## Calculated mean nearest-neighbour distance, longitudinal speed of sound, bulk modulus and Young's modulus for crystals that contain oxygen

For 14 crystals that contain oxygen the calculated mean nearest-neighbour distance, longitudinal speed of sound, bulk modulus and Young's modulus are given below. The calculations used LDA and were run in VASP.

| crystal | structure | mean nearest-neighbour distance (Å) | longitudinal speed of sound (km/s) | bulk modulus (GPa) | Young's modulus (GPa) |
|---|---|---|---|---|---|
| IrO2 | Pa-3 | 1.98 | 6.559 | 351.23 | 412.32 |
| V4N3O | Pm-3m | 2.03 | 8.990 | 350.82 | 350.24 |
| BaVO3 | cubic perovskite | 2.09 | 7.510 | 209.17 | 323.90 |
| PbGeO3 | cubic perovskite | 2.06 | 6.056 | 197.95 | 305.11 |
| NaMoO3 | cubic perovskite | 2.08 | 8.634 | 224.00 | 276.20 |
| NaCoO2 | R-3m | 2.00 | 7.593 | 169.91 | 254.83 |
| SrSnO3 | cubic perovskite | 2.19 | 6.904 | 174.00 | 250.29 |
| ScGaIn2O6 | R3 | 2.02 | 6.782 | 195.17 | 200.48 |
| TiPbO4 | Cmmm | 1.98 | 6.278 | 194.14 | 196.97 |
| VAlO4 | Cmcm | 1.73 | 7.613 | 120.30 | 181.27 |
| Ca2Pt3O8 | R-3m | 2.05 | 5.036 | 141.08 | 121.86 |
| Li2SO3 | Cc | 1.66 | 6.418 | 63.15 | 84.14 |
| Au4S3O3 | C2 | 2.11 | 3.541 | 81.55 | 76.43 |
| Li2SeO3 | Cc | 1.79 | 5.235 | 59.83 | 75.85 |

There is a tendency for bulk modulus and Young's modulus to go up together, with some exceptions. Compare ScGaIn2O6 and NaCoO2: bulk modulus 195.17 GPa and 169.91 GPa, Young's modulus 200.48 GPa and 254.83 GPa. Here the crystal with the higher bulk modulus has the lower Young's modulus, against the trend. IrO2 has the highest bulk modulus here, at 351.23 GPa, and Li2SeO3 the lowest, at 59.83 GPa.